Sheets that contain sulfur: ionisation energy and effective hole mass

The table lists ionisation energy and effective hole mass for 8 sheets that contain sulfur. All values were calculated with LDA in GPAW. All crystal structures come from an earlier relaxation with rev-vdW-DF2.

```
crystal            form  ionisation energy (eV)  hole mass (mₑ)
MoS2           3 layers                     5.6             0.9
GeS        single layer                     5.2             0.3
Ge4TeSeS2  single layer                     4.8             0.4
GeSnSeS        2 layers                     4.9             0.5
Sc2Ge2S5   single layer                     6.3             1.4
Mo2SeS3        2 layers                     5.9             1.4
Ge2SeS     single layer                     4.9             0.3
Sn2SbS2I3  single layer                     5.5             2.8
```

Sorting by effective hole mass roughly sorts by ionisation energy too. The crystals with a larger effective hole mass mostly show a higher ionisation energy. Ge4TeSeS2 goes against this trend. Its effective hole mass is larger than that of GeS, 0.4 mₑ against 0.3 mₑ. Yet its ionisation energy is lower, 4.8 eV against 5.2 eV. Mean effective hole mass: 0.6 mₑ for the 5 crystals that contain germanium, 1.7 mₑ for all others.